**Band gaps of crystals that contain gallium**

We use VASP with HSE06+D3(BJ) to calculate the band gaps of 11 crystals that contain gallium. The table shows the results. Before these calculations, we relax the crystal structures with r2SCAN+D3(BJ). Unlike the other columns, the mean atomic mass is not a calculated result but follows from the formula.

\begin{tabular}{lrrr}
\hline
crystal & structure & band gap (eV) & mean atomic mass (u) \\
\hline
GaBAsN & Amm2 & 2.369 & 42.4 \\
GaS & R3m & 2.345 & 50.9 \\
Ga3InS4 & Cm & 2.254 & 56.5 \\
GaSe & R3m & 1.855 & 74.3 \\
GaSe & R-3m & 1.728 & 74.3 \\
GaInSe2 & Cm & 1.379 & 85.6 \\
Ga2TeSe & P-3m1 & 1.321 & 86.5 \\
Ga2In4Se9 & C2/m & 1.284 & 87.3 \\
Ga2TeSe & R3m & 1.200 & 86.5 \\
GaTe & R3m & 0.977 & 98.7 \\
GaTe & zinc blende & 0.000 & 98.7 \\
\hline
\end{tabular}

As a rule, the table shows a smaller band gap for crystals whose mean atomic mass is higher. Ga2In4Se9 does not follow this trend. Its mean atomic mass is higher than that of Ga2TeSe (R3m) (87.3 u against 86.5 u), but its band gap is larger (1.284 eV against 1.200 eV). Averaged over the 4 crystals that contain tellurium, the band gap is 0.874 eV. For the remaining crystals, the mean is 1.888 eV. At 2.369 eV, the band gap of GaBAsN is the largest band gap in the table. The smallest band gap belongs to GaTe (zinc blende), with 0.000 eV.